For 10 silver-doped crystals, the change in volume per atom and distance to the site's neighbours given in the table were obtained from CHGNet 0.3.0 calculations performed with the chgnet package.

```
crystal     crystal structure                                                               defect  change in volume (%)  mean distance to neighbours (Å)
SrH2                 fluorite                                           Ag-doped, cell of 48 atoms                  -1.0                             2.65
OsMo3                   Pm-3n                                           Ag-doped, cell of 32 atoms                   0.3                             2.84
PtIr                     R-3m                                           Ag-doped, cell of 32 atoms                   0.4                             2.82
ZnS                    P6_3mc                                           Ag-doped, cell of 32 atoms                   1.1                             2.49
SrPdAs               P6_3/mmc                                           Ag-doped, cell of 24 atoms                   1.1                             2.60
CrF2                   P2_1/c  Ag-doped, −1.2% biaxial strain in the (100) plane, cell of 36 atoms                   1.3                             2.42
Al4Co2CuIr               R-3m                                           Ag-doped, cell of 32 atoms                   1.4                             2.60
GaIr                CsCl type                                           Ag-doped, cell of 32 atoms                   1.4                             2.75
MgZnO2                   P3m1                                           Ag-doped, cell of 36 atoms                   2.1                             2.26
CuTe2                    Pa-3                                           Ag-doped, cell of 24 atoms                   2.5                             2.94
```

The change in volume per atom ranges from -1.0 % for Ag-doped SrH2 to 2.5 % for Ag-doped CuTe2. Comparing the distance to the site's neighbours with the change in volume per atom, we find no clear trend in this table.